The table below lists the band gap and density of 12 crystals that contain sulfur, all calculated with r2SCAN in VASP.

| crystal | band gap (eV) | density (g/cm³) |
|---|---|---|
| Cd2PbS3 (P-3m1) | 0.95 | 6.565 |
| NbS (rock salt) | 0.00 | 6.478 |
| La2TeSO2 (Aem2) | 0.33 | 6.040 |
| ScRhS (half-Heusler) | 0.00 | 5.805 |
| Cd5HgSe3S3 (P3m1) | 0.74 | 5.557 |
| NbS (zinc blende) | 0.00 | 5.045 |
| KCu4S3 (P4/mmm) | 0.00 | 4.682 |
| Cu2ZnSnS4 (Aem2) | 0.00 | 4.549 |
| ZnCuS4 (P2_1/c) | 0.00 | 4.228 |
| BaS2 (C2/c) | 2.01 | 3.750 |
| Rb2Li2SeS (Pmm2) | 3.14 | 3.272 |
| MgTiS3 (Cm) | 0.27 | 2.795 |

No crystal in the table exceeds the density of Cd2PbS3, which is 6.565 g/cm³, and none falls below that of MgTiS3, which is 2.795 g/cm³. Knowing the band gap of a crystal in this table tells us little about its density.